The table lists the formation energy and lattice parameter a of 10 crystals of space group P3m1 that contain nitrogen, calculated with rev-vdW-DF2 in VASP 6.6.1. The formula alone fixes the mean atomic mass, so it is not a result of the calculations.

```json
[
  {"crystal": "GaB3P2N2", "formation energy (eV/atom)": 0.117, "mean atomic mass (u)": 24.01, "a (Å)": 3.08},
  {"crystal": "In4IN", "formation energy (eV/atom)": 0.045, "mean atomic mass (u)": 100.03, "a (Å)": 3.63},
  {"crystal": "Ga2InSbN2", "formation energy (eV/atom)": -0.046, "mean atomic mass (u)": 67.34, "a (Å)": 3.32},
  {"crystal": "Al4B2Sb3N3", "formation energy (eV/atom)": -0.260, "mean atomic mass (u)": 44.74, "a (Å)": 3.11},
  {"crystal": "CuBiNF", "formation energy (eV/atom)": -0.278, "mean atomic mass (u)": 76.38, "a (Å)": 3.40},
  {"crystal": "GaB5AsN5", "formation energy (eV/atom)": -0.324, "mean atomic mass (u)": 22.39, "a (Å)": 2.61},
  {"crystal": "Al4B2As3N3", "formation energy (eV/atom)": -0.435, "mean atomic mass (u)": 33.03, "a (Å)": 2.98},
  {"crystal": "Al4B2P3N3", "formation energy (eV/atom)": -0.503, "mean atomic mass (u)": 22.04, "a (Å)": 3.02},
  {"crystal": "Al2In2SbN3", "formation energy (eV/atom)": -0.545, "mean atomic mass (u)": 55.92, "a (Å)": 3.24},
  {"crystal": "YAlBN3", "formation energy (eV/atom)": -0.677, "mean atomic mass (u)": 28.12, "a (Å)": 3.07}
]
```

Of all entries, In4IN has the largest lattice parameter a (3.63 Å) and GaB5AsN5 the smallest (2.61 Å). In most cases, the crystals with the larger lattice parameter a also have the higher mean atomic mass. GaB3P2N2 and Al4B2As3N3 run against this: GaB3P2N2 has the larger lattice parameter a (3.08 Å against 2.98 Å), yet its mean atomic mass is lower (24.01 u against 33.03 u). The series Al4B2P3N3 3.02 Å, Al4B2As3N3 2.98 Å, Al4B2Sb3N3 3.11 Å replaces one element by the next in its group, yet the lattice parameter a follows no single direction.